## Screening of crystals that contain beryllium: density and volume per atom

The table below lists the density and volume per atom of 8 crystals that contain beryllium, calculated with PBE in VASP 6.6.1. It should be added that the mean atomic mass follows from the formula alone and is not an outcome of the calculations.

| crystal | structure | mean atomic mass (u) | density (g/cm³) | volume per atom (Å³) |
|---|---|---|---|---|
| BeSe | F-43m | 44.0 | 3.2 | 22.93 |
| CsBe6C3 | Cmmm | 22.3 | 2.2 | 17.21 |
| Be3C | Fm-3m | 9.8 | 2.1 | 7.73 |
| BeAl6 | Pm-3m | 24.4 | 2.0 | 20.37 |
| KBe7 | Pmmm | 12.8 | 1.9 | 11.15 |
| BeS2 | P4mm | 24.4 | 1.8 | 21.98 |
| Na3Be | I4/mmm | 19.5 | 1.3 | 25.71 |
| Be7B | P-43m | 9.2 | 1.1 | 14.10 |

- The largest volume per atom in the table belongs to Na3Be, with 25.71 Å³. At the other end of the range lies Be3C, with 7.73 Å³.
- For most pairs of crystals in the table, the one with the larger volume per atom also has the higher mean atomic mass.
- One departure from the trend concerns Na3Be and BeAl6. With 25.71 Å³ against 20.37 Å³, Na3Be has the larger volume per atom, but its mean atomic mass (19.5 u) is lower than that of BeAl6 (24.4 u).

PBE usually gives volumes slightly larger than measured, and therefore densities that are slightly too low.